### Ionisation energy, band gap and electron affinity of films with (101) faces

This table holds 11 films with (101) faces. Each row gives the ionisation energy, band gap and electron affinity, calculated with LDA in VASP.

```json
[
  {"crystal": "TiBrCl(101)", "crystal structure": "P4/nmm", "film": "10.8 Å", "ionisation energy (eV)": 4.30, "band gap (eV)": 0.3, "electron affinity (eV)": 4.0},
  {"crystal": "Ge(101)", "crystal structure": "I4/mmm", "film": "10.3 Å, H-capped", "ionisation energy (eV)": 4.48, "band gap (eV)": 0.5, "electron affinity (eV)": 4.0},
  {"crystal": "TlSe(101)", "crystal structure": "I4/mcm", "film": "5.2 Å", "ionisation energy (eV)": 4.75, "band gap (eV)": 0.6, "electron affinity (eV)": 4.1},
  {"crystal": "Mg4SiGe(101)", "crystal structure": "P4/mmm", "film": "3.6 Å", "ionisation energy (eV)": 3.68, "band gap (eV)": 0.6, "electron affinity (eV)": 3.0},
  {"crystal": "InTlTe2(101)", "crystal structure": "I4/mcm", "film": "5.4 Å", "ionisation energy (eV)": 5.09, "band gap (eV)": 0.9, "electron affinity (eV)": 4.2},
  {"crystal": "Ge3S2O4(101)", "crystal structure": "–", "film": "7 Å, S at the surface", "ionisation energy (eV)": 6.40, "band gap (eV)": 1.1, "electron affinity (eV)": 5.3},
  {"crystal": "Bi2SeO2(101)", "crystal structure": "I4/mmm", "film": "11.0 Å", "ionisation energy (eV)": 4.80, "band gap (eV)": 1.3, "electron affinity (eV)": 3.5},
  {"crystal": "C(101)", "crystal structure": "I4/mmm", "film": "8.6 Å, H-capped", "ionisation energy (eV)": 3.33, "band gap (eV)": 2.2, "electron affinity (eV)": 1.1},
  {"crystal": "Zn2GeS4(101)", "crystal structure": "I-42m", "film": "4.7 Å", "ionisation energy (eV)": 6.49, "band gap (eV)": 2.7, "electron affinity (eV)": 3.8},
  {"crystal": "YClO(101)", "crystal structure": "P4/nmm", "film": "9.9 Å", "ionisation energy (eV)": 6.67, "band gap (eV)": 4.2, "electron affinity (eV)": 2.5},
  {"crystal": "SiO2(101)", "crystal structure": "P4_12_12", "film": "8.0 Å", "ionisation energy (eV)": 8.91, "band gap (eV)": 5.4, "electron affinity (eV)": 3.5}
]
```

The ionisation energy and the band gap tend to rise together. A higher ionisation energy usually goes with a larger band gap. An exception is TlSe(101) against C(101): TlSe(101) has the higher ionisation energy of the two (4.75 eV against 3.33 eV), yet its band gap of 0.6 eV is smaller than that of C(101) (2.2 eV).